### Estimated Vickers hardness and density in crystals of four elements from calculations

For 10 crystals of four elements, the estimated Vickers hardness and density were calculated with PET-OMAD-S. The calculations were done in UPET 0.3.1. The table shows the results.

| crystal | estimated Vickers hardness (GPa) | density (g/cm³) |
|---|---|---|
| Al6GaBAs8 (P-42m) | 6.41 | 4.05 |
| AlGaIn4P6 (P1) | 5.00 | 4.35 |
| Si3Ge3SnC (Cm) | 7.68 | 4.65 |
| Al2In2SbAs3 (R3m) | 4.20 | 4.83 |
| Al4GaInP6 (C222) | 5.99 | 3.13 |
| Al2Ga5As4P3 (R3m) | 5.99 | 4.36 |
| Ga3In2As4P (R3m) | 4.73 | 5.24 |
| GaInAsP (Pmm2) | 4.85 | 5.02 |
| Al2Ga3InN6 (P3m1) | 13.86 | 5.45 |
| Al4SbAsP2 (Cm) | 5.42 | 3.31 |

The highest density in the table belongs to Al2Ga3InN6 (5.45 g/cm³). The lowest density belongs to Al4GaInP6 (3.13 g/cm³). In this table, the density and the estimated Vickers hardness are not clearly related. A mean density of 4.21 g/cm³ is found for the 7 crystals that contain aluminium. The remaining crystals give a mean of 4.97 g/cm³.